GPAW 26.7.0 calculations at the WC level gave the band gaps of 12 crystals of space group Cmc2_1 shown in the table. Structural relaxation had been carried out beforehand with r2SCAN. The mean atomic mass given in the table is obtained from the formula, not from the calculations.

```
crystal    band gap (eV)  mean atomic mass (u)
Cs2Te3             0.528                 129.7
WAs2               0.000                 111.2
Cs2Se3             0.723                 100.5
Cd3TeS2            0.810                  88.2
WP2                0.000                  81.9
Mg2CdSe2S          1.992                  58.5
Ga2InP3            1.077                  57.9
Ga3AsN2            1.335                  52.0
Mg3Hf2O7           4.494                  45.2
Ge2N2O             2.861                  37.9
Ti2N2O             2.090                  27.9
LiSi2N3            5.010                  17.5
```

Averaged over the 3 crystals that contain oxygen, the band gap is 3.148 eV, compared with 1.275 eV for the remaining crystals. There is a tendency for the band gap to be smaller in crystals whose mean atomic mass is higher. One exception is Cs2Se3. Its mean atomic mass is higher than that of WP2 (100.5 u against 81.9 u), but its band gap, 0.723 eV, is larger than that of WP2, 0.000 eV.